# Worked example: minimum direct gap and effective hole mass of crystals of space group R3m

This exercise uses 12 crystals of space group R3m. Their minimum direct gap and effective hole mass come from calculations with PBE in SIESTA. The mean atomic mass does not come from the calculations. It is found from the formula alone.

| crystal | minimum direct gap (eV) | mean atomic mass (u) | hole mass (mₑ) |
|---|---|---|---|
| Zr2Si3C5 | 0.83 | 32.7 | 1.079 |
| Cd5SeS4 | 0.77 | 76.9 | 0.344 |
| Mg2Hg2SeS3 | 0.78 | 78.1 | 0.292 |
| BaCO3 | 4.58 | 39.5 | 2.507 |
| Mg4ZnTe3S2 | 1.37 | 61.0 | 0.387 |
| Zn4CdS5 | 1.72 | 53.4 | 0.566 |
| HgPbTe2 | 0.79 | 165.7 | 0.471 |
| Al4Sb2AsP | 0.45 | 57.2 | 0.234 |
| ZrSi4GeN8 | 1.24 | 27.7 | 0.708 |
| Y2ScInN4 | 1.52 | 49.2 | 0.439 |
| Sc4CdAs4S | 1.41 | 62.4 | 2.155 |
| Hg2Pb2SeS3 | 1.04 | 123.8 | 0.673 |

There is a trend. A larger minimum direct gap tends to go with a larger effective hole mass. The trend fails for Y2ScInN4 and Zr2Si3C5. Their minimum direct gap values are 1.52 eV and 0.83 eV. Their effective hole mass values are 0.439 mₑ and 1.079 mₑ. The effective hole mass of Y2ScInN4 is smaller, although its minimum direct gap is larger.